The band gap and bulk modulus of 19 crystals that contain phosphorus are tabulated below. I obtained them from calculations with LDA, carried out in VASP 6.6.1. Band gaps calculated with LDA are usually smaller than measured ones.

```
crystal	band gap (eV)	bulk modulus (GPa)
Zn2SiGeP4 (I-4)	1.00	92.9
WP (I4_1md)	0.00	268.2
In2BAsP2 (Imm2)	0.21	85.4
Al6Sb2As3P (Pmm2)	0.76	69.9
NbP (I4_1md)	0.00	209.1
NaPF4 (R-3m)	3.25	77.9
Al2Ga2InP5 (Imm2)	1.32	85.5
Al5AsP4 (R3m)	1.16	86.6
In4SbP3 (P-43m)	0.00	62.8
Al3PN2 (Imm2)	0.00	151.6
Al5GaSb3P3 (Cm)	0.00	67.1
AlInBiP (Pm)	0.00	56.2
In4Sb2AsP (I-4)	0.00	54.7
BP (wurtzite)	0.80	175.2
Ca2PI (R-3m)	1.32	41.1
In3As2P (Imm2)	0.00	63.3
Al2AsP (P-6m2)	0.00	102.7
Al3SbAsP (Imm2)	0.98	71.7
TaP (P-62m)	0.00	176.9
```

- I see no clear relation between bulk modulus and band gap in this table.
- Mean bulk modulus: 68.0 GPa for the 6 crystals that contain indium, 122.4 GPa for the others.
- The bulk modulus ranges from 41.1 GPa for Ca2PI to 268.2 GPa for WP.